This memo covers 8 crystals that contain phosphorus. For each, elastic constant C44, elastic constant C13 and density were calculated with PET-OMat-S, using UPET.

\begin{tabular}{lrrrr}
\hline
crystal & structure & C44 (GPa) & C13 (GPa) & density (g/cm³) \\
\hline
Al3Sb2P & P3m1 & 25.46 & 28.9 & 3.657 \\
Si3P4 & P31c & 29.58 & 32.3 & 2.395 \\
B5SbAs3P & R3m & 101.45 & 39.9 & 4.976 \\
B3SbAsP & P3m1 & 95.65 & 40.5 & 4.905 \\
AlGaBP3 & P3m1 & 50.99 & 51.0 & 3.129 \\
Ga2InP3 & I-4m2 & 52.54 & 51.3 & 4.245 \\
Nb2BP & P6\_3/mmc & 184.64 & 126.0 & 6.597 \\
CoW4P & P4/mcc & 89.84 & 194.8 & 16.075 \\
\hline
\end{tabular}

The elastic constant C44 of Nb2BP is the highest in the set (184.64 GPa). The elastic constant C44 of Al3Sb2P is the lowest (25.46 GPa). Crystals with a higher density mostly have a higher elastic constant C44 as well.

An exception: CoW4P has a higher density than B5SbAs3P (16.075 g/cm³, 4.976 g/cm³), but a lower elastic constant C44 (89.84 GPa, 101.45 GPa). Grouped by whether they contain boron: mean elastic constant C44 is 108.18 GPa for the 4 that do and 49.36 GPa for those that do not. Caveat: a calculated result does not mean the crystal can be made. Some of these crystals exist only on paper.